**Calculated densities for crystals of space group I4/mmm**

The following 12 crystals of space group I4/mmm were calculated with PBEsol in VASP, and the table reports their densities. Unlike the other columns, the mean atomic mass is obtained from the formula rather than from the calculations.

```
crystal        mean atomic mass (u)  density (g/cm³)
PrFe2Ge2                      79.57            8.330
Sn5Te4Se                     118.29            6.511
Ca2InPO2                      42.99            4.095
Cs5Sr2Bi3                    146.67            4.957
Rb2CdI2Cl2                    86.86            4.080
Ti4AlSi3                      37.84            4.382
Fe2CoPt                       91.43           12.509
Ba4BiSb2AsO12                 63.44            7.152
ZnCu2                         64.16            8.857
SrRu2As2                      87.92            7.646
Nb3Ni4                        73.36            9.002
Ba2TiTe4                     118.99            5.734
```

The densities range from 4.080 g/cm³ for Rb2CdI2Cl2 to 12.509 g/cm³ for Fe2CoPt. The densities and mean atomic masses listed here do not follow each other in any evident way. Ca2InPO2 and Rb2CdI2Cl2 have nearly the same density (4.095 g/cm³ and 4.080 g/cm³) but clearly different mean atomic masses (42.99 u and 86.86 u).